### Band gap and mean nearest-neighbour distance across a set of crystals that contain lanthanum

Using VASP 6.6.1 at the optPBE-vdW level, we computed the band gap and mean nearest-neighbour distance of 9 crystals that contain lanthanum. The table collects these results.

| crystal | band gap (eV) | mean nearest-neighbour distance (Å) |
|---|---|---|
| La2AsN (P4/nmm) | 0.00 | 2.5756 |
| La2PN (P4/nmm) | 0.00 | 2.5422 |
| La2BiN (P4/nmm) | 0.00 | 2.6424 |
| La2BiTe (I4_1/amd) | 0.00 | 3.2919 |
| Ba2LaRuO6 (R-3) | 0.29 | 2.1810 |
| La2MnNiO6 (R-3) | 0.59 | 2.0399 |
| La2MnZnO6 (R-3) | 1.75 | 2.0377 |
| La2MnCdO6 (R-3) | 1.83 | 2.0551 |
| CaLa2MnO6 (R-3) | 1.91 | 2.0572 |

- Among the crystals that contain manganese, 4 in number, the band gap averages 1.52 eV. The other crystals average 0.06 eV.
- In most cases, the crystal with the larger band gap has the smaller mean nearest-neighbour distance.
- The tendency does not hold for CaLa2MnO6 and La2MnNiO6. The band gap of CaLa2MnO6 is larger, 1.91 eV against 0.59 eV, but its mean nearest-neighbour distance, 2.0572 Å, is larger than that of La2MnNiO6, 2.0399 Å.

Whether all of these crystals can be made is not something these calculations can show, and some of them exist only on paper.